Elastic constant C33, transverse speed of sound, elastic constant C11 and shear modulus of crystals of two elements: calculated values

The following table covers 9 crystals of two elements. The elastic constant C33, transverse speed of sound, elastic constant C11 and shear modulus given there were calculated in UPET with PET-OMAD-S.

```
crystal	structure	C33 (GPa)	transverse speed of sound (km/s)	C11 (GPa)	shear modulus (GPa)
WN2	P6_3/mmc	942	4.17	559.3	217
Cr2B	I4/mcm	433	4.96	477.2	171
WPb2	P6_222	194	1.60	153.3	39
LaCu5	P6/mmm	158	1.94	138.0	31
SiSn2	I4_1/amd	104	1.95	117.9	24
Li2Ga5	P4/mbm	81	1.92	80.7	20
Sb2Se	I4_1/amd	108	1.91	68.6	23
PbBi	P4/mmm	59	0.90	66.5	9
LiI	wurtzite	21	1.01	19.0	4
```

There is a general tendency for the elastic constant C11 to be higher where the transverse speed of sound is higher. An exception can be seen in SiSn2, whose transverse speed of sound (1.95 km/s) is higher than that of WPb2 (1.60 km/s), while its elastic constant C11 (117.9 GPa) is lower than that of WPb2 (153.3 GPa). The highest transverse speed of sound belongs to Cr2B (4.96 km/s), and the lowest transverse speed of sound to PbBi (0.90 km/s).